For 12 crystals that contain oxygen, the minimum direct gaps were calculated with G0W0@PBE using ABINIT, and the results are collected in the table below. Structural relaxation was carried out separately, with PBE+D3(BJ), before the present calculations were run. The column for mean atomic mass follows from each formula alone and is independent of the calculations.

| crystal | minimum direct gap (eV) | mean atomic mass (u) |
|---|---|---|
| LiHO (P4/nmm) | 7.49 | 8 |
| MgH2O2 (P-3m1) | 7.43 | 12 |
| CaH2O2 (P-3m1) | 6.82 | 15 |
| KLiH2O2 (C2) | 5.83 | 13 |
| YIO (P4/nmm) | 5.11 | 77 |
| CdH2O2 (P3m1) | 3.56 | 29 |
| ZnO (rock salt) | 3.16 | 41 |
| AgIO4 (I-42m) | 2.50 | 50 |
| SnPbO2 (P4mm) | 2.34 | 89 |
| ZnO (wurtzite) | 1.81 | 41 |
| ZnO (P6_3/mmc) | 1.75 | 41 |
| ZnO (zinc blende) | 1.58 | 41 |

The minimum direct gap and the mean atomic mass broadly move in opposite directions: entries whose minimum direct gap is larger mostly have a mean atomic mass that is lower. One departure from the trend involves YIO and ZnO (wurtzite). The minimum direct gap is 5.11 eV for YIO and 1.81 eV for ZnO (wurtzite), whereas the mean atomic mass is 77 u and 41 u respectively, so the mean atomic mass of YIO is higher despite its larger minimum direct gap. The largest minimum direct gap in the table belongs to LiHO (7.49 eV). The smallest minimum direct gap belongs to ZnO (zinc blende) (1.58 eV). A mean minimum direct gap of 6.23 eV is found for the 5 crystals that contain hydrogen, and one of 2.61 eV for those that do not.